Table of density of states near the Fermi level, change in volume per atom and distance to the site's neighbours for point defects in crystals that contain hafnium

The table lists density of states near the Fermi level, change in volume per atom and distance to the site's neighbours for 10 point defects in crystals that contain hafnium, calculated with PBEsol in the unnamed code.

```
crystal    crystal structure                      defect  DOS within 0.4 eV of the Fermi level (states/eV per atom)  change in volume (%)  mean distance to neighbours (Å)
HfTi3Si4                  Pm   W-doped, cell of 32 atoms                                                      0.407                  -1.5                           2.6191
Zr2HfTiN4               P2/m  Mo-doped, cell of 32 atoms                                                      0.350                  -1.2                           2.2483
ZrHf2TiN4               C2/m   O-doped, cell of 32 atoms                                                      0.362                   0.1                           2.3076
Zr3HfCN3                Pmmm  Ti-doped, cell of 32 atoms                                                      0.313                  -0.9                           2.2421
Hf3Ge2                P4/mbm   V-doped, cell of 30 atoms                                                      0.615                  -1.3                           2.6861
HfTi3N4                 Cmmm                    16.7% Pb                                                      0.498                  10.0                           2.3121
ZrHfN                   Cmmm   O-doped, cell of 24 atoms                                                      0.462                  -0.1                           2.2560
Hf2AgSb3               P-4m2  Nb-doped, cell of 24 atoms                                                      0.498                  -1.0                           2.9223
Zr3HfN4                 Imm2                      25% Cl                                                      0.395                  11.7                           2.5181
Hf4Co7Ge6              Im-3m                    7.14% Ni                                                      0.543                   0.4                           2.4821
```

A larger distance to the site's neighbours generally goes with a higher density of states near the Fermi level here, though not in every case. One exception: the distance to the site's neighbours of W-doped HfTi3Si4 is larger than that of HfTi3N4 with 16.7% Pb, 2.6191 Å against 2.3121 Å, yet its density of states near the Fermi level, 0.407 states/eV per atom, is lower than 0.498 states/eV per atom. The 5 crystals that contain zirconium have a mean density of states near the Fermi level of 0.376 states/eV per atom, the rest 0.512 states/eV per atom.